Calculated with SevenNet-l3i5 in SevenNet, the minimum optical phonon frequency and formation energy of 10 crystals that contain hafnium are collected in the table below.

```
crystal             min. optical phonon at Γ (cm⁻¹)  formation energy (eV/atom)
LiLaHfTiO6 (F-43m)                           −212.4                      −3.058
HfTi3O8 (C2/m)                               −166.8                      −3.132
Hf2TiO6 (Immm)                               −135.0                      −3.213
HfTi2Pb3Se9 (Cmmm)                            −85.9                      −0.714
HfTiNb2O8 (Pmm2)                              −67.2                      −2.742
ZrHf3Se8 (Cmmm)                               −56.0                      −1.055
ZrHf2Pb3O9 (Pmm2)                             −49.2                      −2.519
KScHf2O6 (Amm2)                                26.5                      −3.127
ZrHf3Si8 (C222)                                78.6                      −0.544
HfVMo2 (P2/m)                                  96.1                       0.037
```

Minimum optical phonon frequency ranges from −212.4 cm⁻¹ for LiLaHfTiO6 to 96.1 cm⁻¹ for HfVMo2. Minimum optical phonon frequency and formation energy tend to rise together here: a higher formation energy mostly comes with a higher minimum optical phonon frequency. HfTi2Pb3Se9 and KScHf2O6 go against this tendency. The formation energy of HfTi2Pb3Se9 is higher (−0.714 eV/atom against −3.127 eV/atom), but its minimum optical phonon frequency is lower (−85.9 cm⁻¹ against 26.5 cm⁻¹). HfTi3O8 and KScHf2O6 have nearly the same formation energy (−3.132 eV/atom and −3.127 eV/atom) but clearly different minimum optical phonon frequency, −166.8 cm⁻¹ against 26.5 cm⁻¹. The 5 crystals that contain titanium have a mean minimum optical phonon frequency of −133.5 cm⁻¹, the others one of 19.2 cm⁻¹.

Where the table gives a negative phonon frequency, the frequency is in fact imaginary. This means the structure is not stable in this form.